### Table of volume per atom and band gap for crystals of space group I2_12_12_1

The table lists the volume per atom and band gap of 6 crystals of space group I2_12_12_1, as calculated with r2SCAN in VASP. The mean atomic mass is not a calculated result. It follows directly from the chemical formula.

| crystal | volume per atom (Å³) | band gap (eV) | mean atomic mass (u) |
|---|---|---|---|
| CdPbAsP | 28.492 | 0.00 | 106 |
| BeGeTeC | 16.858 | 0.00 | 55 |
| BeSnTeC | 19.428 | 0.00 | 67 |
| BePbTeC | 24.168 | 0.00 | 89 |
| CdAsP | 23.878 | 0.82 | 73 |
| ZnSiAsP | 20.114 | 1.41 | 50 |

CdPbAsP shows the largest volume per atom of the table and BeGeTeC the smallest. Where the volume per atom is larger, the mean atomic mass is usually higher too. One exception is given by ZnSiAsP and BeGeTeC, with values of volume per atom of 20.114 Å³ and 16.858 Å³ and values of mean atomic mass of 50 u and 55 u. Here the crystal with the larger volume per atom, ZnSiAsP, has the lower mean atomic mass.